## Calculated electron affinity, minimum direct gap and ionisation energy of films with (010) faces

In the table, 7 films with (010) faces appear with their electron affinity, minimum direct gap and ionisation energy. Each value was calculated with optB88-vdW in SIESTA 5.4.2. We took the crystal structures as previously relaxed with r2SCAN.

| crystal | crystal structure | film | electron affinity (eV) | minimum direct gap (eV) | ionisation energy (eV) |
|---|---|---|---|---|---|
| Al4CO4(010) | Cmc2_1 | 8.6 Å | 5.209 | 0.5 | 5.7 |
| GaIn3Sb2As2(010) | Cm | 6.6 Å | 4.423 | 0.5 | 4.8 |
| Ge2Sb2Te5(010) | Cm | 6.0 Å | 3.860 | 0.7 | 4.6 |
| Cd5Se2S3(010) | Cm | 4.2 Å | 3.735 | 2.2 | 5.9 |
| SnPb4Te2S3(010) | I4mm | 9.3 Å | 3.707 | 0.5 | 4.2 |
| MgZnO2(010) | Pmc2_1 | 16.8 Å | 3.217 | 1.8 | 5.1 |
| Sc3AlN4(010) | C2/m | 4.6 Å | 3.110 | 0.4 | 3.5 |

Reading down the column, we found the largest minimum direct gap for Cd5Se2S3(010) (2.2 eV) and the smallest minimum direct gap for Sc3AlN4(010) (0.4 eV). As a rule, though not without exceptions, the crystals with the larger minimum direct gap were also those with the higher ionisation energy. This did not hold for Ge2Sb2Te5(010) and Al4CO4(010). Although the minimum direct gap was larger for Ge2Sb2Te5(010) (0.7 eV) than for Al4CO4(010) (0.5 eV), the ionisation energy of Ge2Sb2Te5(010) (4.6 eV) was lower than that of Al4CO4(010) (5.7 eV).